## Maximum shift of a host atom and defect formation energy of point defects in crystals that contain platinum

I calculated the maximum shift of a host atom and defect formation energy of 17 point defects in crystals that contain platinum with SevenNet-0. The program used was SevenNet. The results are collected in the table.

| crystal | crystal structure | defect | max. shift of a host atom (Å) | defect formation energy (eV) |
|---|---|---|---|---|
| FePt3 | P4/mmm | Fe vacancy, cell of 31 atoms | 0.0 | 0.566 |
| Nb3Pt | Pm-3n | Pt-on-Nb antisite, cell of 32 atoms | 0.0 | 1.116 |
| InAgPt3O8 | R3m | O vacancy (site 2 of 4), cell of 25 atoms | 0.0 | 2.001 |
| Pt | fcc | H interstitial, cell of 28 atoms | 0.1 | 0.602 |
| NiPtSi | P3m1 | Ni vacancy (13-fold site), cell of 23 atoms | 0.1 | 1.043 |
| PtIrMo6 | Pm-3 | Ir vacancy, cell of 31 atoms | 0.1 | 2.857 |
| CuPt | R-3m | Cu-on-Pt antisite, cell of 32 atoms | 0.1 | −0.052 |
| Al6CuPt | P4/mmm | Al-on-Pt antisite, cell of 32 atoms | 0.1 | 2.865 |
| NiPtMo | Imm2 | Pt-on-Ni antisite, cell of 27 atoms | 0.1 | −0.099 |
| TiPt3 | Cmmm | Pt vacancy (site 1 of 2), −0.5% biaxial strain in the (110) plane, cell of 31 atoms | 0.1 | 1.288 |
| Pt2Sn3 | P6_3/mmc | Pt vacancy, cell of 29 atoms | 0.1 | 0.016 |
| PdPtTeS | Pmm2 | Pd-on-Pt antisite, cell of 32 atoms | 0.1 | −0.220 |
| Sr2AgPtAs2 | P-6m2 | Ag-on-As antisite (next to 3 Ag), cell of 24 atoms | 0.1 | 1.694 |
| MnPtSb | half-Heusler | Pt-on-Sb antisite, cell of 24 atoms | 0.2 | 1.254 |
| PdPtSi | I-4m2 | O interstitial, +3% biaxial strain in the (001) plane, cell of 25 atoms | 0.2 | 0.432 |
| Pd2PtIrSi4 | Pm | Pd vacancy (next to 2 Pd, 2 Pt and 6 Si), cell of 31 atoms | 0.4 | 1.382 |
| PtTe2 | CdI2 type | Te interstitial, cell of 28 atoms | 2.3 | 1.912 |

Among these crystals, the defect formation energy is highest for the Al-on-Pt antisite in Al6CuPt, with 2.865 eV. It is lowest for the Pd-on-Pt antisite in PdPtTeS, with −0.220 eV. The maximum shift of a host atom does not show a clear connection to the defect formation energy here.

Two conditions apply to the defects. They are neutral. Their energies are taken relative to the pure elements, with which atoms are exchanged.